Here you will find calculated values of the elastic constant C33, refractive index and elastic constant C13 for 6 crystals of space group P-3m1. The calculations were done with PBE in Quantum ESPRESSO.

| crystal | C33 (GPa) | long-wavelength refractive index | C13 (GPa) |
|---|---|---|---|
| Y2O3 | 172 | 2.101 | 93 |
| La2O3 | 130 | 2.177 | 78 |
| Li2ZrN2 | 191 | 2.759 | 54 |
| Li2HfN2 | 193 | 2.634 | 54 |
| CsTlBr2 | 24 | 1.810 | 9 |
| CsTlI2 | 18 | 1.917 | 8 |

The refractive index ranges from 1.810 for CsTlBr2 to 2.759 for Li2ZrN2. The elastic constant C33 and the refractive index tend to go together in this table: a higher elastic constant C33 usually comes with a higher refractive index. Not every pair follows the trend. Y2O3, whose elastic constant C33 is higher than that of La2O3 (172 GPa versus 130 GPa), has a refractive index of 2.101, which is lower than the 2.177 found for La2O3.